Below are mean nearest-neighbour distance and surface energy for 12 films that contain titanium. The values come from PET-OMat-S+D3(BJ) calculations run in UPET.

| crystal | crystal structure | film | mean nearest-neighbour distance (Å) | surface energy (J/m²) |
|---|---|---|---|---|
| MgTi2O5(001) | Cmcm | 5.1 Å | 1.823 | 1.459 |
| TiSiC2(11-20) | P6_3mc | 8.1 Å | 1.883 | 2.256 |
| Li2TiO3(010) | C2/c | 8.6 Å | 1.906 | 2.468 |
| HfTiO4(100) | Pmma | 3.9 Å | 1.914 | 0.924 |
| ZrTiO4(001) | P2/c | 7.7 Å | 1.937 | 1.231 |
| TiO2(001) | I4_1/amd | 9.6 Å | 1.941 | 1.334 |
| Sr2TiSnO6(100) | I4/m | 11.2 Å | 2.059 | 1.285 |
| TiSnS4(110) | Imma | 5.0 Å | 2.355 | 0.504 |
| Ti2NiPtSi2(010) | Pmc2_1 | 14.5 Å | 2.407 | 3.021 |
| Ti3Pt3SiGe2(100) | I-4m2 | 4.2 Å | 2.494 | 2.209 |
| TiBrCl(100) | P4/nmm | 4.6 Å | 2.540 | 0.307 |
| Ti2GaPt2Sb(110) | I-42d | 8.6 Å | 2.547 | 2.122 |

Across these crystals, surface energy does not follow mean nearest-neighbour distance in any clear way. Of all entries, Ti2GaPt2Sb(110) shows the largest mean nearest-neighbour distance (2.547 Å) and MgTi2O5(001) the smallest (1.823 Å). Similar mean nearest-neighbour distance does not mean similar surface energy. For Li2TiO3(010) and HfTiO4(100), the mean nearest-neighbour distance is 1.906 Å and 1.914 Å, the surface energy 2.468 J/m² and 0.924 J/m².